## Calculated minimum direct gaps for crystals of space group R32 that contain oxygen

We ran HSE06 calculations in VASP on 11 crystals of space group R32 that contain oxygen, and what you see in the table are the resulting minimum direct gaps. One thing to keep in mind: the structures were relaxed beforehand with a different method, PBEsol. You get the mean atomic mass straight from the formula, so it isn't a calculated result.

| crystal | mean atomic mass (u) | minimum direct gap (eV) |
|---|---|---|
| ScAlO3 | 24 | 6.47 |
| Sc2ZrPbO6 | 48 | 3.53 |
| LaLuAl2O6 | 46 | 6.72 |
| BaHfAl2O6 | 47 | 4.76 |
| YInO3 | 50 | 4.37 |
| YSc3B4O12 | 23 | 6.91 |
| AlInO3 | 38 | 4.54 |
| KBe2BO3F2 | 17 | 8.07 |
| BaTiAl2O6 | 34 | 2.86 |
| YScO3 | 36 | 6.30 |
| SrZrAl2O6 | 33 | 5.16 |

For minimum direct gap, the two ends are KBe2BO3F2 at 8.07 eV and BaTiAl2O6 at 2.86 eV. If you sort by minimum direct gap, the mean atomic mass mostly goes down, so a larger minimum direct gap tends to come with a lower mean atomic mass. If you compare BaHfAl2O6 with BaTiAl2O6, it goes against the trend. BaHfAl2O6 has the larger minimum direct gap (4.76 eV against 2.86 eV), and still its mean atomic mass (47 u) is higher than that of BaTiAl2O6 (34 u).